Computed minimum direct gap, minimum optical phonon frequency and maximum zone-centre phonon frequency without LO shift for crystals that contain indium

For 10 crystals that contain indium, we calculated minimum direct gap, minimum optical phonon frequency and maximum zone-centre phonon frequency without LO shift with PBE in GPAW. The results are in the table.

```
crystal	structure	minimum direct gap (eV)	min. optical phonon at Γ (cm⁻¹)	max. phonon at Γ, no LO shift (cm⁻¹)
YIn2N3	Immm	0.5	118	500
NaInF4	R-3m	4.2	105	446
InAgO2	R-3m	0.9	81	572
AlGaInAs3	Imm2	0.3	58	349
Al3InAs4	P-4m2	1.0	57	367
InBSbP	P3m1	0.4	57	642
Al2In3As4P	Cm	0.5	50	396
AlIn2SbP2	I-4m2	0.3	45	366
KInBr2	P-3m1	2.7	28	122
Li4InAg3S4	P-43m	1.1	17	308
```

Of the crystals, 3 contain phosphorus. Their mean minimum direct gap is 0.4 eV, against 1.5 eV for the others. Knowing the maximum zone-centre phonon frequency without LO shift of a crystal here does not tell much about its minimum direct gap. Calculations like these cannot tell whether each crystal can be made. Some of them exist only on paper.